Here 7 nickel-doped crystals appear with their gap between filled and empty levels and substitution energy, each computed with PBE using GPAW.

| crystal | crystal structure | defect | gap between filled and empty levels (eV) | substitution energy (eV) |
|---|---|---|---|---|
| Nb2MnCoSb2 | R3m | Ni-doped, cell of 24 atoms | 0.00 | 0.8 |
| CuAgS | Cmcm | Ni-doped, cell of 24 atoms | 0.00 | 0.2 |
| MgCuP | Pnma | Ni-doped, cell of 24 atoms | 0.00 | −0.4 |
| AlCuS2 | I-42d | Ni-doped, cell of 32 atoms | 0.04 | 0.7 |
| Ba2TiSnO6 | Fm-3m | Ni-doped, cell of 40 atoms | 0.13 | 4.3 |
| CoCO3 | R-3c | Ni-doped, cell of 40 atoms | 0.48 | −0.1 |
| TiPtGe | half-Heusler | Ni-doped, cell of 24 atoms | 0.88 | 0.7 |

The table reveals no clear link between the substitution energy and the gap between filled and empty levels.

Each defect is neutral, and its energy counts the exchanged atoms against the pure elements.